### Table of Fermi velocity and Poisson's ratio for crystals that contain arsenic

For 12 crystals that contain arsenic, the Fermi velocity and Poisson's ratio were calculated with PBEsol in VASP. The results are listed in the table below.

| crystal | structure | mean Fermi velocity (×10⁵ m/s) | Poisson's ratio |
|---|---|---|---|
| AlBSbAs | R3m | 4.7 | 0.23 |
| Nb2AsP | Imm2 | 3.1 | 0.26 |
| LiAsSe2 | P4/mmm | 3.5 | 0.27 |
| TiAs | rock salt | 4.5 | 0.28 |
| ZrAs | rock salt | 7.4 | 0.28 |
| ScAlAs2 | P4/mmm | 5.9 | 0.28 |
| YAlAs2 | P4/mmm | 5.9 | 0.29 |
| AlInSbAs | Pmm2 | 9.3 | 0.29 |
| InBAsP | Pmm2 | 5.1 | 0.30 |
| In2SbAs | P-4m2 | 9.6 | 0.30 |
| Zn2AsH | P4/mmm | 8.9 | 0.36 |
| TaAs | rock salt | 6.2 | 0.38 |

In most of the table, where the Poisson's ratio is higher, the Fermi velocity is higher as well. The tendency does not hold for InBAsP and ZrAs. The Poisson's ratio of InBAsP, 0.30, is higher than that of ZrAs, 0.28, but its Fermi velocity, 5.1 ×10⁵ m/s, is lower than the 7.4 ×10⁵ m/s of ZrAs. In the same way, the Fermi velocity of TaAs (6.2 ×10⁵ m/s) is lower than that of AlInSbAs (9.3 ×10⁵ m/s), even though TaAs has the higher Poisson's ratio of the two (0.38 and 0.29 respectively). Averaged over the 3 crystals that contain indium, the Fermi velocity is 8.0 ×10⁵ m/s, compared with 5.6 ×10⁵ m/s for the rest.